### Results for crystals of space group I4/mmm: density of states near the Fermi level, mean nearest-neighbour distance and formation energy

Calculated density of states near the Fermi level, mean nearest-neighbour distance and formation energy (method PBEsol, code VASP) are tabulated for 9 crystals of space group I4/mmm.

| crystal | DOS within 0.2 eV of the Fermi level (states/eV per atom) | mean nearest-neighbour distance (Å) | formation energy (eV/atom) |
|---|---|---|---|
| Ru6W | 1.04 | 2.66 | 0.113 |
| CeNi2B2C | 0.96 | 1.86 | -0.502 |
| ThMn2Si2 | 0.64 | 2.50 | -0.652 |
| Ti2NiSi6 | 0.47 | 2.43 | -0.435 |
| Ba2Fe2S2OF2 | 0.45 | 2.40 | -2.027 |
| Sr2Ti2P2OF2 | 0.42 | 2.33 | -2.465 |
| CdCu2 | 0.29 | 2.55 | 0.051 |
| Cd3TeSe2 | 0.25 | 2.79 | -0.375 |
| InCd2AsO2 | 0.12 | 2.33 | -0.582 |

The largest mean nearest-neighbour distance belongs to Cd3TeSe2 and the smallest mean nearest-neighbour distance to CeNi2B2C. The formation energy follows the mean nearest-neighbour distance in most cases: a larger mean nearest-neighbour distance, a higher formation energy. Ba2Fe2S2OF2 and CeNi2B2C do not follow this: Ba2Fe2S2OF2 has the larger mean nearest-neighbour distance (2.40 Å against 1.86 Å), but its formation energy is lower (-2.027 eV/atom against -0.502 eV/atom).